For 9 crystals that contain bromine, the band gaps were calculated with PBE, using CP2K. The results are collected in the table that follows. Mean atomic masses follow from the chemical formulas and are therefore not computed quantities.

\begin{tabular}{lrrr}
\hline
crystal & structure & band gap (eV) & mean atomic mass (u) \\
\hline
K2MoBr3Cl3 & R3m & 0.000 & 58 \\
WBrN & Cmmm & 0.000 & 93 \\
GaBi3Br3 & Pm-3m & 0.000 & 134 \\
NbBrO2 & P4/mmm & 0.871 & 51 \\
Cs2TlAsBr6 & Fm-3m & 1.235 & 102 \\
Cs2Pb2I5Br & I4/mmm & 1.267 & 139 \\
RbKSeBr6 & I-4m2 & 1.624 & 76 \\
Li4AgBr5 & R-3m & 2.867 & 54 \\
KTlBr2 & P-3m1 & 3.195 & 101 \\
\hline
\end{tabular}

Within this set, band gap and mean atomic mass vary without an evident link.